For 8 crystals that contain molybdenum we calculated the formation energy, density and mean nearest-neighbour distance with PBE+D3(BJ), using GPAW, and collected the results in the table below. The mean atomic mass in the table is not a result of the calculations. It follows directly from the formula.

```
crystal         structure  formation energy (eV/atom)  mean atomic mass (u)  density (g/cm³)  mean nearest-neighbour distance (Å)
TiMo3S8             P-6m2                      −1.073                 49.35              4.7                                 2.40
HfMoSe4              P2/m                      −0.822                 98.39              7.7                                 2.58
Nb2Mo2Te3Se2S3         Pm                      −0.753                 84.55              6.7                                 2.51
ReMo3Se4S4           P3m1                      −0.698                 76.52              7.0                                 2.44
MoTeS               P-3m1                      −0.589                 85.20              6.9                                 2.51
NbMoTe2Se2           P3m1                      −0.546                100.33              7.5                                 2.62
W3MoTe6S2              Pm                      −0.322                123.10              8.9                                 2.58
W2Mo2Te7Se             Pm                      −0.221                127.65              8.9                                 2.69
```

As a rule, the mean atomic mass is higher where the mean nearest-neighbour distance is larger. This is a tendency, not a strict law. NbMoTe2Se2 and W3MoTe6S2 are an example where the tendency fails: the mean nearest-neighbour distance of NbMoTe2Se2 is larger (2.62 Å against 2.58 Å), and still its mean atomic mass, 100.33 u, is lower than the 123.10 u found for W3MoTe6S2. The mean nearest-neighbour distance ranges from 2.40 Å for TiMo3S8 to 2.69 Å for W2Mo2Te7Se.